### Calculated formation energy, volume per atom and effective electron mass of crystals that contain gallium

SIESTA 5.4.2 calculations at the PBEsol+D3 level gave the formation energy, volume per atom and effective electron mass of 12 crystals that contain gallium shown in the table. The mean atomic mass given in the table is obtained from the formula, not from the calculations.

```
crystal       structure  formation energy (eV/atom)  volume per atom (Å³)  mean atomic mass (u)  electron mass (mₑ)
AlGaAg2O4         P-6m2                      -1.812                 11.38                    47               0.433
AlGaIn2O6         P-6m2                      -2.140                 11.31                    42               0.225
Al2Ga3InN6         P31m                      -0.999                 11.61                    38               0.206
AlGa3In2N6         P31m                      -0.719                 12.47                    46               0.142
GaAg2BTeSe3          P1                      -0.174                 22.11                    83               0.131
GaAg2BSe4           I-4                      -0.244                 21.30                    77               0.112
GaAg2BTe2Se2         C2                      -0.096                 23.77                    89               0.109
Ga4TeSe2S          P3m1                      -0.528                 24.54                    75               0.098
GaAg2BTe4           I-4                       0.037                 26.46                   101               0.095
GaInP2             P3m1                      -0.256                 22.67                    62               0.091
Ga2In2Se3S         P3m1                      -0.557                 25.73                    80               0.085
Ga5Sb4P             I-4                      -0.161                 26.55                    87               0.022
```

A larger volume per atom usually goes together with a smaller effective electron mass in this table. This does not hold for Ga4TeSe2S and GaInP2: Ga4TeSe2S has the larger volume per atom of the two, 24.54 Å³ compared with 22.67 Å³, while its effective electron mass of 0.098 mₑ is larger than the 0.091 mₑ of GaInP2. Separating the 4 crystals that contain aluminium from the others gives mean effective electron masses of 0.252 mₑ and 0.093 mₑ, respectively.